## Crystals of space group R-3m compared by mean nearest-neighbour distances

Calculations with PET-OMat-S in UPET 0.3.1 supplied the mean nearest-neighbour distances for the 11 crystals of space group R-3m listed here. Unlike the other columns, the mean atomic mass was not calculated but derived from each formula.

| crystal | mean atomic mass (u) | mean nearest-neighbour distance (Å) |
|---|---|---|
| InCo3PbS2 | 80.4 | 2.321 |
| Pd4Pt | 124.2 | 2.784 |
| B6As | 20.0 | 1.788 |
| InP3 | 51.9 | 2.332 |
| Ag3P | 88.6 | 2.407 |
| NbW4 | 165.7 | 2.764 |
| CoNiMo2Si2 | 60.9 | 2.416 |
| LiHoSe2 | 82.5 | 2.843 |
| La2Zn17 | 73.1 | 2.678 |
| MgCuO2 | 30.0 | 2.124 |
| ZrHf4C5 | 86.5 | 2.326 |

Broadly speaking, mean nearest-neighbour distance and mean atomic mass increase together in this table. The trend fails for CoNiMo2Si2 against ZrHf4C5: CoNiMo2Si2 leads in mean nearest-neighbour distance (2.416 Å against 2.326 Å), but its mean atomic mass is lower (60.9 u against 86.5 u). Of all the entries, LiHoSe2 shows the largest mean nearest-neighbour distance and B6As the smallest: 2.843 Å against 1.788 Å.